This table brings together the longitudinal speed of sound and maximum zone-centre phonon frequency without LO shift of 14 crystals that contain sulfur. The numbers come from calculations with LDA in VASP 6.6.1. The mean atomic mass in the table is not a calculated result but follows directly from each formula.

| crystal | structure | longitudinal speed of sound (km/s) | mean atomic mass (u) | max. phonon at Γ, no LO shift (cm⁻¹) |
|---|---|---|---|---|
| Ge2SeS | P4/mmm | 5.19 | 64.1 | 134 |
| Pb2SeS | C2/m | 3.56 | 131.4 | 211 |
| Pb5SeS4 | I4/mmm | 3.64 | 124.3 | 220 |
| SrCaS2 | R-3m | 5.88 | 48.0 | 261 |
| NaTaSO2 | P4/mmm | 6.88 | 53.6 | 535 |
| Ga2CS | P3m1 | 6.06 | 45.9 | 641 |
| CdHgS2 | P-4m2 | 3.76 | 94.3 | 290 |
| Au4S3O3 | C2 | 3.54 | 93.2 | 546 |
| AlCuSeS | R3m | 5.25 | 50.4 | 528 |
| SiGeSe2S2 | C2 | 3.52 | 53.8 | 516 |
| Li2SO3 | Cc | 6.42 | 15.7 | 984 |
| In4SeS5 | C2 | 4.67 | 69.9 | 336 |
| Sn4SeS7 | R3m | 4.14 | 64.9 | 315 |
| ZnAl2Se2S2 | Cmm2 | 5.06 | 48.8 | 444 |

Sorting the table by mean atomic mass shows that the longitudinal speed of sound mostly goes the other way, so a higher mean atomic mass tends to go with a lower longitudinal speed of sound. An exception to this trend shows up with CdHgS2 and SiGeSe2S2. Although CdHgS2 has the higher mean atomic mass of the two (94.3 u against 53.8 u), its longitudinal speed of sound is higher, at 3.76 km/s against 3.52 km/s. The mean atomic mass hardly separates NaTaSO2 from SiGeSe2S2 (53.6 u against 53.8 u), while the longitudinal speed of sound does, at 6.88 km/s and 3.52 km/s.

Not every crystal here is known to be makeable. Calculations of this kind can't settle that, and some exist only on paper.